### Computed elastic constant C11, Poisson's ratio and bulk modulus for crystals that contain aluminium

Using MACE 0.3.16 at the MACE-MPA-0+D3(BJ) level, the elastic constant C11, Poisson's ratio and bulk modulus were worked out for 13 crystals that contain aluminium, as the table shows. These results did not reveal which crystals could be made in practice. Some of them existed only on paper.

\begin{tabular}{lrrr}
\hline
crystal & C11 (GPa) & Poisson's ratio & bulk modulus (GPa) \\
\hline
Al2TeSe (R3m) & 69.09 & 0.27 & 30 \\
Al2TeSe (P3m1) & 67.47 & 0.26 & 27 \\
LuAl2GaO6 (R3) & 359.31 & 0.29 & 200 \\
AlIn2AsP2 (P3m1) & 124.87 & 0.32 & 75 \\
ScZnAlO4 (R3m) & 202.35 & 0.42 & 156 \\
YAl2CNO (R-3m) & 313.95 & 0.23 & 162 \\
Al4Sb3As (P-43m) & 87.68 & 0.31 & 64 \\
ScAlSe3 (P3m1) & 93.39 & 0.26 & 41 \\
Sc2AlGaO6 (R-3) & 349.57 & 0.27 & 154 \\
ScAl2Ga2In3O12 (R3) & 337.98 & 0.29 & 172 \\
LuYAl2O6 (P-3m1) & 246.00 & 0.29 & 178 \\
ScAlBi2O6 (P-6m2) & 173.72 & 0.35 & 139 \\
Ce2AlGaO6 (R-3) & 304.00 & 0.31 & 178 \\
\hline
\end{tabular}

The elastic constant C11 and the bulk modulus tended to go up together in this table. Not every pair followed this tendency. Sc2AlGaO6 had the higher elastic constant C11 (349.57 GPa against 246.00 GPa for LuYAl2O6), yet its bulk modulus was lower: 154 GPa against 178 GPa. Among these crystals, LuAl2GaO6 had the highest bulk modulus, at 200 GPa, and Al2TeSe (P3m1) the lowest, at 27 GPa.